Using GPAW at the rSCAN level, the effective electron mass and effective hole mass were obtained for 11 crystals that contain indium. They are listed below. The geometries used here come from relaxations with PBEsol. The mean atomic mass is fixed by the formula and is not an output of the calculations.

| crystal | electron mass (mₑ) | hole mass (mₑ) | mean atomic mass (u) |
|---|---|---|---|
| AlInO3 (P6_3/mmc) | 0.29 | 1.490 | 37.96 |
| AlGaInAs3 (Imm2) | 0.07 | 0.146 | 72.72 |
| AlGaInAs3 (P3m1) | 0.06 | 0.142 | 72.72 |
| AlGaIn2O6 (P-6m2) | 0.26 | 1.892 | 42.23 |
| GaIn3P4 (P-43m) | 0.09 | 0.196 | 67.26 |
| AlGaIn2P4 (P-42m) | 0.21 | 0.244 | 56.28 |
| AlInAs2 (P-4m2) | 0.08 | 0.166 | 72.91 |
| AlIn2N3 (P3m1) | 0.10 | 0.264 | 49.77 |
| Sc2GaInO6 (R3) | 0.41 | 1.498 | 37.04 |
| In2S3 (R-3c) | 0.11 | 0.706 | 65.16 |
| GaInS2 (Pmn2_1) | 0.29 | 0.466 | 62.17 |

At 0.41 mₑ, the effective electron mass of Sc2GaInO6 is the largest in the table. That of AlGaInAs3 (P3m1), 0.06 mₑ, is the smallest. Where the effective hole mass is larger, the effective electron mass is mostly larger too. AlGaIn2O6 and AlInO3 go against this: AlGaIn2O6 has the larger effective hole mass (1.892 mₑ against 1.490 mₑ), yet its effective electron mass is smaller (0.26 mₑ against 0.29 mₑ).